For 6 crystals that contain nitrogen, the density of states near the Fermi level and Fermi velocity were calculated in Quantum ESPRESSO with PW91, and the table collects the results. The structures had been relaxed beforehand with PBEsol. The mean atomic mass came from the formula, not from the calculations.

| crystal | DOS within 0.2 eV of the Fermi level (states/eV per atom) | mean atomic mass (u) | mean Fermi velocity (×10⁵ m/s) |
|---|---|---|---|
| HfN (rock salt) | 0.3 | 96.25 | 11.01 |
| ZrN (rock salt) | 0.3 | 52.62 | 10.34 |
| TiN (rock salt) | 0.4 | 30.94 | 7.23 |
| HfNbCN (R3m) | 0.3 | 74.35 | 6.70 |
| WN (wurtzite) | 0.7 | 98.92 | 3.99 |
| MoN (zinc blende) | 1.0 | 54.98 | 3.83 |

As a tendency, crystals with a higher Fermi velocity showed a lower density of states near the Fermi level. TiN and HfNbCN went against this. TiN had the higher Fermi velocity, 7.23 ×10⁵ m/s against 6.70 ×10⁵ m/s, but its density of states near the Fermi level, 0.4 states/eV per atom, was higher than the 0.3 states/eV per atom of HfNbCN. For Fermi velocity, the extremes were HfN at 11.01 ×10⁵ m/s and MoN at 3.83 ×10⁵ m/s. The Fermi velocity increased steadily along TiN 7.23 ×10⁵ m/s, ZrN 10.34 ×10⁵ m/s, HfN 11.01 ×10⁵ m/s, where only one element changed down its group.